# Calculated density of states near the Fermi level, Young's modulus and mean nearest-neighbour distance for crystals of space group P4/mmm

The table lists the density of states near the Fermi level, Young's modulus and mean nearest-neighbour distance of 15 crystals of space group P4/mmm, all calculated with PBEsol in VASP 6.6.1.

| crystal | DOS within 0.2 eV of the Fermi level (states/eV per atom) | Young's modulus (GPa) | mean nearest-neighbour distance (Å) |
|---|---|---|---|
| MgGaHC | 0.1 | 170.23 | 2.188 |
| TiAlC2 | 0.5 | 293.91 | 2.138 |
| FeCoO2 | 0.9 | 46.61 | 2.094 |
| NiIr3 | 1.1 | 488.11 | 2.606 |
| TaNbRu6 | 1.1 | 380.00 | 2.722 |
| HfRuN2 | 0.7 | 237.46 | 2.190 |
| Zn2SeS | 0.2 | 112.63 | 2.574 |
| Hf2AlCu | 0.6 | 146.55 | 2.818 |
| TiNiSi2 | 0.5 | 144.67 | 2.571 |
| Sc2InBN4 | 0.1 | 199.97 | 1.841 |
| ZrTiC2 | 0.2 | 420.12 | 2.246 |
| SrNiO2 | 0.7 | 183.64 | 2.069 |
| CoNiSi4 | 0.2 | 216.20 | 2.301 |
| HfTiPC | 0.4 | 297.40 | 2.341 |
| Cd2AsH | 0.3 | 37.00 | 2.359 |

Sorting by Young's modulus does not put the density of states near the Fermi level in any recognisable order. Looking at Young's modulus, the range runs from 37.00 GPa for Cd2AsH up to 488.11 GPa for NiIr3. Calculations like these do not tell us whether all of these crystals can actually be made. Some of them exist only on paper.